**Calculated band gap, mean nearest-neighbour distance and density of states near the Fermi level for films that contain oxygen**

Below are band gap, mean nearest-neighbour distance and density of states near the Fermi level of 6 films that contain oxygen. None of the values is measured. They were computed in SIESTA 5.4.2 with RPBE.

| crystal | crystal structure | film | band gap (eV) | mean nearest-neighbour distance (Å) | DOS within 0.2 eV of the Fermi level (states/eV per atom) |
|---|---|---|---|---|---|
| Ti2O3(0001) | R-3c | 4.6 Å | 0.00 | 1.8948 | 0.7 |
| VMnO4(100) | Cmmm | 6.3 Å | 0.00 | 1.8310 | 0.3 |
| HfWO4(010) | Cmmm | 10.5 Å | 0.00 | 2.0105 | 0.7 |
| CuO(101) | P4_2/mmc | 10.3 Å | 0.00 | 1.9282 | 0.6 |
| PtOsO4(010) | Cmmm | 9.7 Å | 0.00 | 1.9912 | 0.9 |
| VO2(001) | P4_2/mnm | 7.1 Å | 0.00 | 1.8430 | 0.4 |

The largest mean nearest-neighbour distance belongs to HfWO4(010), at 2.0105 Å. The smallest belongs to VMnO4(100), at 1.8310 Å. Sorting by density of states near the Fermi level roughly sorts by mean nearest-neighbour distance too. The crystals with a higher density of states near the Fermi level mostly show a larger mean nearest-neighbour distance. Compare Ti2O3(0001) with CuO(101). The density of states near the Fermi level of Ti2O3(0001) is higher, at 0.7 states/eV per atom against 0.6 states/eV per atom. The mean nearest-neighbour distance of Ti2O3(0001) is smaller, at 1.8948 Å against 1.9282 Å. This breaks the trend.